This page collects the lattice parameter a and Fermi velocity of 13 crystals of the CsCl type, as calculated with WC in Quantum ESPRESSO.

```
crystal  a (Å)  mean Fermi velocity (×10⁵ m/s)
LaAg     3.756                             4.7
LaZn     3.691                             4.3
YZn      3.516                             2.9
ZrRu     3.237                             6.9
ZnAu     3.132                            14.6
ZnAg     3.125                            14.6
AlPt     3.066                            10.1
AlRu     2.980                             5.6
MnZn     2.940                             2.8
ZnCu     2.908                            12.9
AlNi     2.864                             7.0
AlFe     2.848                             3.2
FeCo     2.805                             4.0
```

In this set, FeCo has the smallest lattice parameter a, at 2.805 Å, and LaAg the largest lattice parameter a, at 3.756 Å. Across these crystals, the Fermi velocity and the lattice parameter a do not appear to be related in any obvious way. Of the crystals in the table, 4 contain aluminium. Their mean lattice parameter a is 2.939 Å, while that of the others is 3.234 Å. The series ZnCu 2.908 Å, ZnAg 3.125 Å, ZnAu 3.132 Å changes a single element down a group, and the lattice parameter a rises with each step.